## Minimum direct gap and volume per atom across crystals of space group P6_3mc

For 17 crystals of space group P6_3mc, we calculated the minimum direct gap and volume per atom with PBE+D3(BJ) in VASP, and the results are gathered in the table below. The mean atomic mass is simply worked out from the formula, so it is not a result of the calculations.

```
crystal    minimum direct gap (eV)  mean atomic mass (u)  volume per atom (Å³)
BiTeF                        1.382                 118.5                26.692
HfSe2                        1.386                 112.1                24.621
HfO2                         4.785                  70.2                13.227
HfSeS                        1.543                  96.5                22.739
HfS2                         1.885                  80.9                21.835
MgS                          3.564                  28.2                22.210
AlS                          2.423                  29.5                21.352
NbBiC2                       0.977                  81.5                18.440
In2SbI                       0.898                 119.6                40.096
ZnIn2S4                      0.279                  60.5                22.705
Zn2In2S5                     0.183                  57.9                21.819
AgI                          1.446                 117.4                31.102
CdBr2                        2.790                  90.7                28.987
Hg3AsSe4I                    1.203                 124.4                28.608
BiTeI                        1.183                 154.5                37.224
GaN                          1.257                  41.9                11.066
In2SeS                       0.574                  85.2                27.923
```

Crystals with a higher mean atomic mass mostly have a larger volume per atom as well, although this is a tendency rather than a strict rule. An exception appears with HfO2 and MgS. The volume per atom of HfO2 is smaller (13.227 Å³, against 22.210 Å³ for MgS), even though HfO2 has the higher mean atomic mass (70.2 u, against 28.2 u). The mean volume per atom is 34.258 Å³ among the 4 crystals that contain iodine and 21.817 Å³ among the rest. The mean atomic mass of BiTeF (118.5 u) is close to that of In2SbI (119.6 u). Their volume per atom, however, is quite different, 26.692 Å³ for BiTeF and 40.096 Å³ for In2SbI. For HfO2 13.227 Å³, HfS2 21.835 Å³, HfSe2 24.621 Å³, which differ only in one element from the same group, the volume per atom increases from each crystal to the next.